### Mean nearest-neighbour distance, formation energy and density calculated for crystals that contain copper

For 17 crystals that contain copper we have calculated the mean nearest-neighbour distance, formation energy and density with r2SCAN, using VASP, and the results are collected in the following table. The mean atomic mass in the table is not a result of the calculations. It follows directly from the formula.

```
crystal,structure,mean atomic mass (u),mean nearest-neighbour distance (Å),formation energy (eV/atom),density (g/cm³)
Al4Cu4Te3SeS4,P1,59.51,2.3698,-0.697,4.513
In5CuSe8,F-43m,90.67,2.5964,-0.638,5.894
LuCuHgAs2,P3m1,117.79,2.6123,-0.561,8.954
Ga4Cu2AsPSe4,C222,68.98,2.3884,-0.537,5.273
CuPN2,I-42d,30.63,1.7571,-0.333,5.333
GaCuSe2,P6_3/mmc,72.80,2.3344,-0.301,5.321
ZnCu2SiTe4,I-42m,91.37,2.5704,-0.234,5.706
Cu2HgGeTe2S2,Fmm2,89.95,2.4229,-0.220,6.177
TlCuTe2,P-4m2,130.78,2.6671,-0.175,6.887
AlGaNi2Cu2Ru2,P4mm,67.92,2.4868,-0.141,9.237
Al2Cu5Ag,R-3m,59.95,2.4899,-0.117,7.719
GaCuAu2,Heusler,131.80,2.7136,-0.092,14.229
Cu2Ir2W3Mo,Pm,144.88,2.6597,0.078,16.687
CuAg3Au8,C222,163.58,2.6937,0.106,13.821
InNi3Cu3Sn,Pmm2,75.03,2.4319,0.311,8.327
Cu3W4,P6/mmm,132.29,2.4944,0.334,15.776
LiCu2N2,I4/mmm,32.41,1.9206,0.365,5.730
```

On the whole, the mean nearest-neighbour distance is larger where the mean atomic mass is higher. This is a tendency, not a strict law. Compare GaCuSe2 with Al2Cu5Ag. The mean atomic mass is 72.80 u for GaCuSe2 and 59.95 u for Al2Cu5Ag, so that of GaCuSe2 is higher. Even so, the mean nearest-neighbour distance of GaCuSe2, 2.3344 Å, is smaller than that of Al2Cu5Ag, 2.4899 Å.

Cu3W4 and LuCuHgAs2 also do not follow the tendency. With 132.29 u, the mean atomic mass of Cu3W4 is higher than the 117.79 u of LuCuHgAs2, while the mean nearest-neighbour distance of Cu3W4, 2.4944 Å, is smaller than that of LuCuHgAs2, 2.6123 Å. The mean nearest-neighbour distance spans a range from 1.7571 Å for CuPN2 up to 2.7136 Å for GaCuAu2.